The following table holds 10 crystals with the hcp structure together with their maximum zone-centre phonon frequency without LO shift, lattice parameter c and minimum optical phonon frequency, all calculated by me with PET-MAD-S 1.6 in UPET.

| crystal | max. phonon at Γ, no LO shift (cm⁻¹) | c (Å) | min. optical phonon at Γ (cm⁻¹) |
|---|---|---|---|
| Be | 658.7 | 3.57 | 464.03 |
| Li | 300.7 | 5.11 | 126.73 |
| Mg | 256.5 | 5.17 | 122.31 |
| Cu | 255.6 | 4.14 | 110.11 |
| Rh | 236.3 | 4.37 | 133.24 |
| Ir | 202.5 | 4.45 | 100.88 |
| Os | 192.3 | 4.33 | 161.36 |
| Ta | 174.3 | 5.12 | -50.42 |
| Zr | 155.1 | 5.19 | 88.20 |
| Au | 128.7 | 4.90 | 39.14 |

Crystals with a higher maximum zone-centre phonon frequency without LO shift mostly have a higher minimum optical phonon frequency as well. I note an exception in Mg and Os: Mg has the higher maximum zone-centre phonon frequency without LO shift (256.5 cm⁻¹, against 192.3 cm⁻¹ for Os), while its minimum optical phonon frequency of 122.31 cm⁻¹ is lower than the 161.36 cm⁻¹ of Os. I find the highest maximum zone-centre phonon frequency without LO shift for Be (658.7 cm⁻¹) and the lowest for Au (128.7 cm⁻¹).

A negative entry in this phonon table stands for an imaginary frequency, so I conclude that the structure is not stable in this form.